Listed here are the density, minimum direct gap, longitudinal speed of sound and elastic constant C44 of 12 crystals of space group Pa-3. All values were obtained from PBEsol calculations run in VASP.

| crystal | density (g/cm³) | minimum direct gap (eV) | longitudinal speed of sound (km/s) | C44 (GPa) |
|---|---|---|---|---|
| FeS2 | 5.27 | 0.360 | 8.55 | 124 |
| RuS2 | 6.32 | 0.760 | 7.69 | 104 |
| HfO2 | 10.38 | 4.428 | 6.23 | 99 |
| TiO2 | 4.65 | 1.747 | 9.31 | 95 |
| RuSe2 | 8.30 | 0.545 | 6.00 | 84 |
| PtAs2 | 10.70 | 0.987 | 5.11 | 74 |
| PdP2 | 6.05 | 0.765 | 6.88 | 72 |
| GaP | 4.55 | 0.213 | 5.91 | 59 |
| AlP | 2.58 | 1.050 | 7.67 | 51 |
| AlAs | 4.04 | 0.338 | 5.64 | 44 |
| MgTe2 | 5.41 | 1.006 | 3.69 | 23 |
| CdTe2 | 6.76 | 0.471 | 3.13 | 18 |

A higher longitudinal speed of sound mostly goes together with a higher elastic constant C44 in this table. An exception is found for AlP and RuSe2: AlP has the higher longitudinal speed of sound of the two (7.67 km/s against 6.00 km/s), yet its elastic constant C44 is lower (51 GPa against 84 GPa). Likewise, for TiO2 and RuS2 the longitudinal speed of sound is higher for TiO2 (9.31 km/s against 7.69 km/s), while the elastic constant C44 of TiO2 is lower (95 GPa against 104 GPa). Of all entries, FeS2 has the highest elastic constant C44, at 124 GPa, while CdTe2 has the lowest elastic constant C44, at 18 GPa.